Calculations with PBEsol in VASP give the density of states near the Fermi level, surface energy, mean nearest-neighbour distance and work function of 8 films that contain ruthenium, collected in the table below.

```
crystal            crystal structure   film  DOS within 0.2 eV of the Fermi level (states/eV per atom)  surface energy (J/m²)  mean nearest-neighbour distance (Å)  work function (eV)
IrRu(110)                     P4/mmm  5.7 Å                                                      1.428                    3.6                                 2.62               5.266
NiRu(110)                     P4/mmm  5.4 Å                                                      1.618                    2.9                                 2.51               4.946
TiRu2W(110)                   P4/mmm  8.4 Å                                                      0.901                    2.7                                 2.58               4.708
TaNbRu2(110)                  P4/mmm  8.5 Å                                                      0.978                    2.7                                 2.63               4.743
Al6Co2RhRu3(100)                P2/m  6.2 Å                                                      0.915                    2.6                                 2.49               4.828
CuAgRu(100)                     I4mm  6.6 Å                                                      0.762                    1.6                                 2.48               4.630
VRuO4(010)                    P2_1/c  4.8 Å                                                      0.714                    1.1                                 1.80               5.561
CoRuSi2Sb2(11-20)                R3m  6.2 Å                                                      0.534                    0.7                                 2.39               4.673
```

NiRu(110) tops the list for density of states near the Fermi level with 1.618 states/eV per atom, while CoRuSi2Sb2(11-20) comes last with 0.534 states/eV per atom. Where the surface energy is higher, the density of states near the Fermi level is mostly higher too. The tendency has exceptions, among them IrRu(110) and NiRu(110). Although the surface energy of IrRu(110) is higher, at 3.6 J/m² against 2.9 J/m², its density of states near the Fermi level is lower: 1.428 states/eV per atom against 1.618 states/eV per atom.